Films with (11-20) faces compared by work function and density of states near the Fermi level

The table collects v2-sregTM results from VASP 6.6.1 for the work function and density of states near the Fermi level of 8 films with (11-20) faces. We use crystal structures that were previously relaxed with r2SCAN.

```json
[
  {"crystal": "ScAuSi(11-20)", "crystal structure": "P-6m2", "film": "8.4 Å", "work function (eV)": 4.316, "DOS within 0.2 eV of the Fermi level (states/eV per atom)": 0.546},
  {"crystal": "SrZrPI(11-20)", "crystal structure": "R3m", "film": "4.0 Å", "work function (eV)": 2.722, "DOS within 0.2 eV of the Fermi level (states/eV per atom)": 1.034},
  {"crystal": "TiSe(11-20)", "crystal structure": "NiAs type", "film": "8.4 Å", "work function (eV)": 3.902, "DOS within 0.2 eV of the Fermi level (states/eV per atom)": 0.848},
  {"crystal": "AgPtBi2(11-20)", "crystal structure": "P-3m1", "film": "8.9 Å", "work function (eV)": 4.336, "DOS within 0.2 eV of the Fermi level (states/eV per atom)": 0.477},
  {"crystal": "BaAgF6(11-20)", "crystal structure": "R-3m", "film": "11.3 Å", "work function (eV)": 7.678, "DOS within 0.2 eV of the Fermi level (states/eV per atom)": 0.444},
  {"crystal": "Ti3Al2Mo(11-20)", "crystal structure": "P-3m1", "film": "8.9 Å", "work function (eV)": 4.642, "DOS within 0.2 eV of the Fermi level (states/eV per atom)": 0.975},
  {"crystal": "BaRu2O6(11-20)", "crystal structure": "P-31m", "film": "10.6 Å", "work function (eV)": 4.959, "DOS within 0.2 eV of the Fermi level (states/eV per atom)": 0.513},
  {"crystal": "TiV2C2(11-20)", "crystal structure": "R-3m", "film": "10.3 Å", "work function (eV)": 3.632, "DOS within 0.2 eV of the Fermi level (states/eV per atom)": 0.602}
]
```

The density of states near the Fermi level ranges from 0.444 states/eV per atom for BaAgF6(11-20) to 1.034 states/eV per atom for SrZrPI(11-20). The density of states near the Fermi level mostly decreases as the work function increases: a larger work function usually comes with a lower density of states near the Fermi level. Ti3Al2Mo(11-20) departs from this trend: its work function is larger than that of ScAuSi(11-20) (4.642 eV against 4.316 eV), yet its density of states near the Fermi level is higher (0.975 states/eV per atom against 0.546 states/eV per atom). The mean density of states near the Fermi level is 0.808 states/eV per atom among the 3 crystals that contain titanium and 0.603 states/eV per atom among the others.